### Table of bulk modulus, shear modulus and density for a set of crystals of four elements

This report covers 13 crystals of four elements. Their bulk modulus, shear modulus and density were obtained from PET-OMAD-S calculations carried out in UPET and are given in the following table.

| crystal | structure | bulk modulus (GPa) | shear modulus (GPa) | density (g/cm³) |
|---|---|---|---|---|
| Ga6Sb2AsP3 | P3m1 | 63.8 | 35 | 4.960 |
| CaGaSiH | P3m1 | 55.9 | 39 | 3.505 |
| KNaMg2As2 | P4mm | 29.7 | 17 | 2.915 |
| Sc3AlBN5 | Cm | 180.7 | 100 | 3.909 |
| ZrHfTiN3 | P-6m2 | 242.6 | 143 | 9.207 |
| TaNbV2O10 | P1 | 138.0 | 35 | 4.921 |
| YSc2InN4 | Cccm | 180.6 | 118 | 5.901 |
| Zn2Cd4Se3S3 | Pm | 58.3 | 19 | 5.169 |
| In8As4PN3 | R3m | 69.3 | 24 | 5.908 |
| Hf3VC2N2 | P3m1 | 235.7 | 105 | 11.667 |
| Sr3CaBr2N2 | Pm | 49.0 | 31 | 4.469 |
| BaSrPt2As2 | P-6m2 | 73.0 | 25 | 8.715 |
| TaVMo2C4 | R3m | 311.3 | 157 | 9.762 |

The values of density are bounded by those of Hf3VC2N2 and KNaMg2As2, at 11.667 g/cm³ and 2.915 g/cm³ respectively. On the whole, bulk modulus and density move in the same direction across the table, although individual crystals depart from this.

Sc3AlBN5 and Zn2Cd4Se3S3 form an exception: the higher bulk modulus belongs to Sc3AlBN5 (180.7 GPa, compared with 58.3 GPa), whereas its density (3.909 g/cm³) is lower than that of Zn2Cd4Se3S3 (5.169 g/cm³). The 3 crystals that contain vanadium have a mean density of 8.783 g/cm³, compared with 5.466 g/cm³ for the others.